The table lists the density of states near the Fermi level, Fermi velocity and mean nearest-neighbour distance of 9 crystals that contain gold. All values were calculated with optB88-vdW in VASP.

| crystal | DOS within 0.2 eV of the Fermi level (states/eV per atom) | mean Fermi velocity (×10⁵ m/s) | mean nearest-neighbour distance (Å) |
|---|---|---|---|
| CuAuPd2 (P3m1) | 0.762 | 4.1 | 2.6939 |
| AuPd2Sn (P4/mmm) | 0.599 | 4.5 | 2.8534 |
| YAu (CsCl type) | 0.604 | 6.1 | 3.1078 |
| BaAu2 (P6/mmm) | 0.321 | 6.3 | 3.0432 |
| Au3Pt (P-6m2) | 0.393 | 8.9 | 2.8739 |
| Ga2Au (antifluorite) | 0.334 | 11.1 | 2.6910 |
| AuSb2 (fluorite) | 0.325 | 11.2 | 2.9848 |
| AgAu (P4/mmm) | 0.295 | 12.2 | 2.9081 |
| MgAu (CsCl type) | 0.286 | 13.4 | 2.8501 |

The density of states near the Fermi level is highest for CuAuPd2 and lowest for MgAu. The values are 0.762 states/eV per atom and 0.286 states/eV per atom. Crystals with a higher Fermi velocity mostly have a lower density of states near the Fermi level. Ga2Au is an exception. Its Fermi velocity is higher than that of BaAu2, 11.1 ×10⁵ m/s against 6.3 ×10⁵ m/s. Yet its density of states near the Fermi level is higher, 0.334 states/eV per atom against 0.321 states/eV per atom.